Table of density of states near the Fermi level and Fermi velocity for crystals of space group R-3m

I ran LDA calculations in SIESTA 5.4.2 for 7 crystals of space group R-3m. The table gives their density of states near the Fermi level and Fermi velocity. The geometries come from an earlier relaxation with PBEsol. That is not the method behind the values here. The mean atomic mass column comes straight from the formula, not from any calculation.

| crystal | DOS within 0.2 eV of the Fermi level (states/eV per atom) | mean atomic mass (u) | mean Fermi velocity (×10⁵ m/s) |
|---|---|---|---|
| GaInP2 | 0.5 | 62 | 7.27 |
| GeSn | 0.2 | 96 | 5.38 |
| Hf2AlN | 0.3 | 99 | 5.17 |
| Zr2AlN | 0.4 | 56 | 4.54 |
| Fe3Co | 0.9 | 57 | 3.56 |
| Ti2AlN | 0.5 | 34 | 3.24 |
| Ni2PF | 0.4 | 42 | 2.45 |

GaInP2 comes out with the highest Fermi velocity, 7.27 ×10⁵ m/s. At the other end is Ni2PF, with 2.45 ×10⁵ m/s. Crystals with a higher mean atomic mass mostly have a higher Fermi velocity as well. It is a tendency, not a strict rule. Against this, Hf2AlN has a higher mean atomic mass than GaInP2 (99 u against 62 u). Its Fermi velocity, 5.17 ×10⁵ m/s, is lower than that of GaInP2, 7.27 ×10⁵ m/s.